Data on surface energy and band gap for films that contain cadmium

Calculations with PBEsol in the unnamed code supplied the surface energy and band gap shown here for 12 films that contain cadmium.

\begin{tabular}{lrrrr}
\hline
crystal & crystal structure & film & surface energy (J/m²) & band gap (eV) \\
\hline
Zn2CdSe2S(11-20) & P3m1 & 4.0 Å & 0.34 & 2.27 \\
Zn4CdTe4Se(100) & Imm2 & 6.4 Å & 0.35 & 1.58 \\
ZnCd3HgTe5(010) & Cm & 9.1 Å & 0.25 & 1.28 \\
Zn2Cd2TeS3(11-20) & P3m1 & 10.1 Å & 0.17 & 1.17 \\
ZnCd2Hg3Te3S3(010) & Cm & 13.0 Å & 0.21 & 0.51 \\
CdPb4Te5(110) & I4/m & 21.2 Å & 0.32 & 0.37 \\
Mn3Cd2Te5(11-20) & R3m & 4.5 Å & 0.30 & 0.37 \\
CdSe(110) & rock salt & 8.0 Å & 0.52 & 0.00 \\
ZnCdO2(110) & P4/mmm & 4.5 Å & 0.57 & 0.00 \\
CdGeAsP(11-20) & R3m & 6.1 Å & 0.40 & 0.00 \\
CdCoO2(10-10) & R-3m & 4.4 Å & 0.85 & 0.00 \\
ThCd2(11-20) & P6/mmm & 10.0 Å & 1.12 & 0.00 \\
\hline
\end{tabular}

ThCd2(11-20) has the highest surface energy in the table, at 1.12 J/m², and Zn2Cd2TeS3(11-20) the lowest, at 0.17 J/m². Sorting by surface energy shows a tendency: the higher the surface energy, the smaller the band gap, with some departures. For Zn2CdSe2S(11-20) (surface energy 0.34 J/m², band gap 2.27 eV) and ZnCd2Hg3Te3S3(010) (surface energy 0.21 J/m², band gap 0.51 eV), the tendency fails: the higher surface energy belongs to Zn2CdSe2S(11-20), yet its band gap is larger.